### Table of minimum direct gaps for crystals of space group I-42d

This entry lists 9 crystals of space group I-42d together with their minimum direct gaps, which I obtained from PBEsol calculations in GPAW. The geometries come from an earlier relaxation with HSE06. Mean atomic masses follow from the formulas and are given here only for comparison.

```
crystal  mean atomic mass (u)  minimum direct gap (eV)
SnS2                     60.9                      2.1
AlAgSe2                  73.2                      1.1
SiO2                     20.0                      6.8
SiS2                     30.7                      3.3
BePbN2                   61.1                      0.4
BeCN2                    12.3                      3.9
BeGeN2                   27.4                      3.3
SnO2                     50.2                      2.8
GeO2                     34.9                      4.3
```

There is a tendency for the minimum direct gap to be smaller in crystals whose mean atomic mass is higher, but it does not hold for every pair. An exception I find is GeO2, whose mean atomic mass (34.9 u) is higher than that of BeGeN2 (27.4 u) while its minimum direct gap (4.3 eV) is larger than that of BeGeN2 (3.3 eV). Along SiO2 6.8 eV, GeO2 4.3 eV, SnO2 2.8 eV, each step down the group lowers the minimum direct gap.